Below are 7 films that contain lead. For each, the table gives minimum direct gap, electron affinity and ionisation energy, calculated with SCAN in VASP. Each crystal structure was first relaxed with r2SCAN, then used in these calculations.

```
crystal           crystal structure    film  minimum direct gap (eV)  electron affinity (eV)  ionisation energy (eV)
Sn2Pb3S5(010)                  C2/m  11.7 Å                      1.5                   3.069                     4.5
PbO2(001)                    rutile   6.8 Å                      0.2                   6.844                     7.1
ZnPbSeS(10-10)               P6_3mc  10.2 Å                      1.5                   4.130                     5.4
CdPb4Te4S(11-20)                R3m   6.6 Å                      0.5                   4.317                     4.7
PbSe(001)                 rock salt   9.3 Å                      1.0                   3.687                     4.7
MgPbSe2(11-20)                 R-3m   8.1 Å                      2.2                   3.313                     5.3
Ba2SnPbO6(100)                 I4/m  11.8 Å                      0.6                   5.688                     6.2
```

At the top of the range is PbO2(001), with the highest ionisation energy: 7.1 eV. At the bottom is Sn2Pb3S5(010), with 4.5 eV. There is a tendency here. Crystals with a higher ionisation energy mostly show a larger electron affinity too. Not every crystal fits. MgPbSe2(11-20) has a higher ionisation energy than CdPb4Te4S(11-20) (5.3 eV against 4.7 eV), but a smaller electron affinity (3.313 eV against 4.317 eV). Split the table in two. The 3 crystals that contain sulfur average 4.9 eV in ionisation energy, the others 5.8 eV.